Calculated values of volume per atom and maximum atomic spin moment are given for 15 crystals of space group Fd-3m. The calculations used PBE in VASP.

\begin{tabular}{lrr}
\hline
crystal & volume per atom (Å³) & max. spin moment of an atom (μB) \\
\hline
Mg3GaCo2 & 15.79 & 0.4 \\
Mg2Ti3NiC & 14.58 & 0.0 \\
Ta4Co2B & 14.50 & 0.5 \\
Co6NiAg6Si2 & 14.21 & 1.2 \\
Nb3Cr3C & 13.79 & 0.0 \\
Ti4Fe2B & 13.77 & 1.3 \\
Gd2Sn2O7 & 13.47 & 6.8 \\
Nb3Co3B & 13.44 & 1.0 \\
Cr6W6B & 13.40 & 0.0 \\
NbV3Ni2B & 12.81 & 0.4 \\
Ni3Mo3C & 12.02 & 0.0 \\
V3Cu3C & 11.88 & 0.0 \\
V6Ni6B & 11.74 & 0.0 \\
V4Co2C & 11.47 & 0.5 \\
V3Fe3C & 11.13 & 1.4 \\
\hline
\end{tabular}

Sorting by maximum atomic spin moment does not bring the volume per atom into any clear order.